This table gathers the maximum gap near the Fermi level, maximum shift of a host atom and defect formation energy of 9 point defects in crystals that contain scandium, all computed at the PBE level with Quantum ESPRESSO.

\begin{tabular}{lrrrrr}
\hline
crystal & crystal structure & defect & max. gap near the Fermi level (eV) & max. shift of a host atom (Å) & defect formation energy (eV) \\
\hline
ScAl3O6 & Cm & O vacancy (next to 2 Al and 1 Sc), cell of 29 atoms & 1.920 & 0.14 & 6.10 \\
ScInN2 & Amm2 & Sc-on-In antisite (site 2 of 3), cell of 24 atoms & 0.895 & 0.08 & -4.63 \\
YScIn2N4 & R-3m & Y-on-Sc antisite, cell of 32 atoms & 1.761 & 0.06 & 0.22 \\
Sc4InN5 & C2/m & O interstitial, cell of 31 atoms & 1.145 & 0.63 & 0.84 \\
ScAlGa2O6 & Cm & O vacancy (next to 1 Ga and 2 Sc), cell of 29 atoms & 2.610 & 1.09 & 4.60 \\
Sc2AlN3 & P2/m & H interstitial, cell of 25 atoms & 0.539 & 0.42 & 1.16 \\
YSc2InN4 & I-4m2 & Sc-on-In antisite, cell of 32 atoms & 0.663 & 0.08 & -4.48 \\
Sc2Al3In3N8 & Cmm2 & In-on-Al antisite (site 1 of 2), cell of 32 atoms & 1.574 & 0.21 & 2.81 \\
ScAlGa2N4 & P3m1 & Ga-on-Sc antisite, cell of 32 atoms & 2.214 & 0.10 & 2.21 \\
\hline
\end{tabular}

Of all the entries, the O vacancy in ScAlGa2O6 shows the largest maximum gap near the Fermi level and the H interstitial in Sc2AlN3 the smallest: 2.610 eV against 0.539 eV. Broadly speaking, defect formation energy and maximum gap near the Fermi level increase together in this table.

One departure from the rule concerns the H interstitial in Sc2AlN3 and the Sc-on-In antisite in ScInN2. Although the H interstitial in Sc2AlN3 has the higher defect formation energy (1.16 eV, compared with −4.63 eV), its maximum gap near the Fermi level of 0.539 eV is smaller than the 0.895 eV of the Sc-on-In antisite in ScInN2. For the 5 members of the table that contain aluminium, the mean maximum gap near the Fermi level comes to 1.771 eV. The other crystals reach a mean of 1.116 eV. The defects considered here are neutral, and their energies refer to atoms exchanged with the pure elements.